# Single layers compared by electron affinity and band gap

Using GPAW with PBE0@PBE, we computed the electron affinity and band gap of 15 single layers. The table summarizes the results. The structures had been relaxed beforehand with PBEsol.

| crystal | electron affinity (eV) | band gap (eV) |
|---|---|---|
| HfPtSe4 | 4.43 | 1.289 |
| BN | 0.68 | 6.317 |
| BaIF | 1.77 | 6.148 |
| Sr3SO6 | 0.97 | 4.812 |
| PtSnSe3S | 4.15 | 2.161 |
| MoO2 | 4.90 | 2.395 |
| CdI2 | 3.13 | 4.158 |
| PbSe | 2.63 | 2.379 |
| MgCl2 | 1.35 | 8.245 |
| PbP | 4.16 | 1.587 |
| InBr3 | 3.55 | 4.967 |
| BaSrI2F2 | 1.55 | 6.283 |
| PbCl2 | 3.56 | 4.726 |
| SrIF | 1.33 | 6.457 |
| HfSe2 | 4.31 | 1.899 |

- The largest electron affinity in the table belongs to MoO2 (4.90 eV), the smallest to BN (0.68 eV).
- Crystals with a larger band gap tend to have a smaller electron affinity.
- Despite a band gap of 2.395 eV, larger than the 1.587 eV of PbP, MoO2 has an electron affinity of 4.90 eV, which is larger than the 4.16 eV of PbP.
- Mean electron affinity: 1.28 eV for the 3 crystals that contain strontium, 3.22 eV for the others.
- For MoO2 and PbSe, the band gap barely differs (2.395 eV, 2.379 eV), while the electron affinity does (4.90 eV, 2.63 eV).